# Crystals of four elements, with effective electron mass and band gap

This table holds calculated effective electron mass and band gap for 12 crystals of four elements. The method is SCAN, and the program is VASP. Unlike the other columns, the mean atomic mass is taken from the formula alone.

| crystal | electron mass (mₑ) | mean atomic mass (u) | band gap (eV) |
|---|---|---|---|
| SiGeSn2O8 (Pmmm) | 0.25 | 38.8 | 1.776 |
| Ba2CaMoO6 (Fm-3m) | 0.89 | 50.7 | 2.465 |
| Al2GaInO6 (P-3m1) | 0.30 | 33.5 | 3.378 |
| LaScSi2O7 (C2) | 1.95 | 32.0 | 5.252 |
| KLaHf2O6 (Amm2) | 0.62 | 63.1 | 4.065 |
| KLaTi2O6 (Amm2) | 0.70 | 37.0 | 2.323 |
| LaYAl2O6 (R32) | 1.15 | 37.8 | 5.093 |
| B5SbAs2P2 (Imm2) | 0.34 | 38.8 | 0.623 |
| BaSrZr2O6 (Amm2) | 0.52 | 50.3 | 3.796 |
| ZnCdSn2O6 (Cm) | 0.21 | 51.1 | 1.413 |
| SrCaSn2O6 (Fm-3m) | 0.23 | 46.1 | 2.297 |
| Cs2AgBiCl6 (Fm-3m) | 0.38 | 79.5 | 1.984 |

Crystals with a larger band gap mostly have a larger effective electron mass too. Compare SrCaSn2O6 and B5SbAs2P2. The band gap of SrCaSn2O6 is larger, 2.297 eV against 0.623 eV, but its effective electron mass is smaller: 0.23 mₑ against 0.34 mₑ. Another pair that does not fit is Al2GaInO6 and KLaTi2O6. With 3.378 eV against 2.323 eV, Al2GaInO6 has the larger band gap. Its effective electron mass, however, is smaller: 0.30 mₑ for Al2GaInO6 against 0.70 mₑ for KLaTi2O6. The effective electron mass ranges from 0.21 mₑ for ZnCdSn2O6 up to 1.95 mₑ for LaScSi2O7. Mean effective electron mass: 1.10 mₑ for the 4 crystals that contain lanthanum, 0.39 mₑ for all others.